# Progress table: net spin moment per atom and degree of spin polarisation near the Fermi level of crystals that contain bismuth

I have now computed net spin moment per atom and degree of spin polarisation near the Fermi level for 6 crystals that contain bismuth with TPSS, running VASP 6.6.1, and the results are collected in the following table. The crystal structures used here had already been relaxed with PBEsol before I ran these calculations. The mean atomic mass column is taken from the formulas and not from any of the runs.

| crystal | net moment per atom (μB) | mean atomic mass (u) | degree of spin polarisation (%) |
|---|---|---|---|
| BiFeO3 (cubic perovskite) | 0.54 | 62.6 | 63 |
| BiFeO3 (R3c) | 0.65 | 62.6 | 60 |
| FeRuBi2O6 (C2/m) | 0.50 | 67.1 | 53 |
| CoRuBi2O6 (C2/m) | 0.20 | 67.4 | 12 |
| VPb2BiO6 (P4/mmm) | 0.10 | 77.0 | 31 |
| DyPtBi (half-Heusler) | 1.62 | 188.9 | 93 |

- As far as I can see, the net spin moment per atom tends to follow the degree of spin polarisation near the Fermi level: where the degree of spin polarisation near the Fermi level is higher, the net spin moment per atom is usually larger too.
- The trend fails for BiFeO3 (cubic perovskite) and BiFeO3 (R3c). BiFeO3 (cubic perovskite) leads in degree of spin polarisation near the Fermi level, 63 % to 60 %, and yet its net spin moment per atom of 0.54 μB is smaller than the 0.65 μB of BiFeO3 (R3c).
- DyPtBi comes out with the largest net spin moment per atom in the table, 1.62 μB, while the smallest net spin moment per atom, 0.10 μB, belongs to VPb2BiO6.